The table lists the density and volume per atom of 7 crystals that contain indium, which we calculate with CHGNet 0.3.0 in the chgnet package. The mean atomic mass is fixed by the formula and needs no calculation.

| crystal | structure | density (g/cm³) | mean atomic mass (u) | volume per atom (Å³) |
|---|---|---|---|---|
| In6Ni5Ag | Pmmm | 8.2 | 90.9 | 18.34 |
| InN | wurtzite | 6.6 | 64.4 | 16.09 |
| AlIn2Cu3O6 | C2/m | 5.9 | 45.3 | 12.82 |
| Al3Ga4InSb8 | R3m | 4.9 | 90.5 | 30.68 |
| K2InTl | F-43m | 4.8 | 99.3 | 34.68 |
| InF3 | R-3c | 4.7 | 43.0 | 15.17 |
| Ga4InP5 | R3m | 4.2 | 54.9 | 21.69 |

The mean atomic mass and the volume per atom follow a common tendency, with a higher mean atomic mass generally going with a larger volume per atom. In6Ni5Ag departs from this trend: its mean atomic mass is higher than that of Al3Ga4InSb8 (90.9 u against 90.5 u), yet its volume per atom is smaller (18.34 Å³ against 30.68 Å³). The largest volume per atom belongs to K2InTl, with 34.68 Å³. At the other end, the volume per atom of AlIn2Cu3O6 is smallest, with 12.82 Å³. In6Ni5Ag and Al3Ga4InSb8 have nearly the same mean atomic mass (90.9 u and 90.5 u), but their volume per atom differs clearly (18.34 Å³ against 30.68 Å³).